Results: elastic constant C11, elastic constant C33 and Poisson's ratio of crystals that contain carbon

Calculated values of elastic constant C11, elastic constant C33 and Poisson's ratio are given for 8 crystals that contain carbon. All calculations were carried out in UPET 0.3.1 at the PET-OMAD-S level.

| crystal | C11 (GPa) | C33 (GPa) | Poisson's ratio |
|---|---|---|---|
| SiPb2C (P-4m2) | 104.3 | 85.56 | 0.30 |
| GePb4C3 (P-4m2) | 111.7 | 93.12 | 0.31 |
| Ge4SnC (I-4m2) | 118.3 | 118.51 | 0.32 |
| V2SiC (P4/mmm) | 334.3 | 422.32 | 0.28 |
| TaNb2MoC2 (P3m1) | 397.9 | 378.68 | 0.33 |
| Zr2TaC3 (I4/mmm) | 438.1 | 551.49 | 0.22 |
| HfTi2C3 (I4/mmm) | 452.5 | 532.73 | 0.23 |
| TiNbCN (P4/mmm) | 477.1 | 599.36 | 0.26 |

The Poisson's ratios range from 0.22 for Zr2TaC3 to 0.33 for TaNb2MoC2. An inverse relation between Poisson's ratio and elastic constant C33 is observed: a higher Poisson's ratio mostly goes with a lower elastic constant C33. This does not hold for TaNb2MoC2 compared with SiPb2C. With a higher Poisson's ratio, 0.33 versus 0.30, TaNb2MoC2 nonetheless has a higher elastic constant C33, 378.68 GPa versus 85.56 GPa.